Computed density, volume per atom and Fermi velocity across a set of crystals that contain titanium

Using SIESTA 5.4.2, the density, volume per atom and Fermi velocity of the 13 crystals that contain titanium collected in this table were computed with vdW-DF-C09. The column of mean atomic masses is derived from the formulas rather than computed.

```
crystal,structure,density (g/cm³),volume per atom (Å³),mean Fermi velocity (×10⁵ m/s),mean atomic mass (u)
HfTiGe2,Cmmm,8.952,17.233,3.732,92.9
TiRh,CsCl type,8.577,14.595,3.568,75.4
TiPd,CsCl type,8.320,15.397,3.688,77.1
TiZnNi2,Heusler,7.868,12.168,3.581,57.7
TiMoN2,P-6m2,7.327,9.736,2.088,43.0
TiCd,P4/nmm,7.298,18.233,3.595,80.1
TiNbN2,P-6m2,6.880,10.184,2.428,42.2
TiVGe2,Cmmm,6.755,14.999,3.132,61.0
Ti2Cd,I4/mmm,6.519,17.674,2.859,69.4
TiGe,NiAs type,5.661,17.672,3.224,60.2
TiSe2,CdI2 type,5.437,20.952,4.021,68.6
TiS,NiAs type,4.572,14.514,2.694,40.0
TiS2,CdI2 type,3.413,18.159,3.342,37.3
```

Among these crystals, TiSe2 has the highest Fermi velocity, 4.021 ×10⁵ m/s, and TiMoN2 the lowest Fermi velocity, 2.088 ×10⁵ m/s. In most cases, a higher Fermi velocity goes together with a higher mean atomic mass. One deviation concerns TiZnNi2 and Ti2Cd, where the Fermi velocity is higher for TiZnNi2 (3.581 ×10⁵ m/s, compared with 2.859 ×10⁵ m/s for Ti2Cd) but the mean atomic mass of TiZnNi2 (57.7 u) is lower than that of Ti2Cd (69.4 u). Despite nearly equal Fermi velocity (3.581 ×10⁵ m/s for TiZnNi2, 3.595 ×10⁵ m/s for TiCd), these two crystals differ clearly in mean atomic mass (57.7 u and 80.1 u).